### Crystals of three elements: formation energy and density of states near the Fermi level

Here we compare formation energy and density of states near the Fermi level for 8 crystals of three elements. The values come from calculations with LDA, run in Quantum ESPRESSO. Unlike the other values, the mean atomic mass is not computed. It is read off the formula.

| crystal | structure | formation energy (eV/atom) | mean atomic mass (u) | DOS within 0.2 eV of the Fermi level (states/eV per atom) |
|---|---|---|---|---|
| Cd2HgH6 | Immm | 0.422 | 47.9 | 0.2 |
| NaMg2Zn2 | I4/mmm | 0.145 | 40.5 | 0.4 |
| ZrTa3Si4 | Pmm2 | -0.362 | 93.3 | 0.5 |
| Cd3TeSe2 | P-3m1 | -0.371 | 103.8 | 0.3 |
| AlGa2Co2 | P-3m1 | -0.376 | 56.9 | 0.8 |
| ZrNbC | R3m | -0.560 | 65.4 | 0.7 |
| CoNiSi2 | Pmn2_1 | -0.638 | 43.4 | 0.3 |
| Hf5CN4 | R-3m | -1.979 | 96.0 | 0.3 |

Formation energy and density of states near the Fermi level do not follow each other in any clear way in this set. The highest density of states near the Fermi level belongs to AlGa2Co2 (0.8 states/eV per atom). The lowest density of states near the Fermi level belongs to Cd2HgH6 (0.2 states/eV per atom). Cd3TeSe2 and AlGa2Co2 have nearly the same formation energy, -0.371 eV/atom and -0.376 eV/atom. Their density of states near the Fermi level differs clearly: 0.3 states/eV per atom against 0.8 states/eV per atom.